# Calculated band gap and lattice parameter a of crystals of space group I-42m that contain selenium

This table holds calculated band gap and lattice parameter a for 18 crystals of space group I-42m that contain selenium, obtained with PBE in GPAW 26.7.0.

| crystal | band gap (eV) | a (Å) |
|---|---|---|
| Ga2NiSe4 | 0.0 | 5.454 |
| Cu2ZnSnSe4 | 0.0 | 5.766 |
| FeCu2SnSe4 | 0.0 | 5.778 |
| GaInCu2Se4 | 0.0 | 5.787 |
| ZnIn2Se4 | 0.8 | 5.859 |
| CaIn2Se4 | 1.0 | 5.863 |
| In2CdSe4 | 0.8 | 5.876 |
| CdCu2SnSe4 | 0.0 | 5.916 |
| Cu2HgSnSe4 | 0.0 | 5.942 |
| Li3PSe4 | 1.9 | 5.963 |
| Ag3AsSe4 | 0.0 | 6.042 |
| NaMn2InSe4 | 1.4 | 6.146 |
| Zr2HfTiSe8 | 0.3 | 6.523 |
| ZrAl2PbSe6 | 0.0 | 6.736 |
| BaZrAl2Se6 | 0.0 | 6.788 |
| GaHgSe2 | 0.2 | 6.900 |
| GaAuSe2 | 0.0 | 7.021 |
| Rb3SbSe4 | 1.4 | 7.589 |

We saw no clear link between the band gap and the lattice parameter a of these crystals. The smallest lattice parameter a in the table belonged to Ga2NiSe4 (5.454 Å), the largest to Rb3SbSe4 (7.589 Å). Taken as a group, the 3 crystals that contain zirconium averaged 6.682 Å in lattice parameter a, the remaining ones 6.127 Å.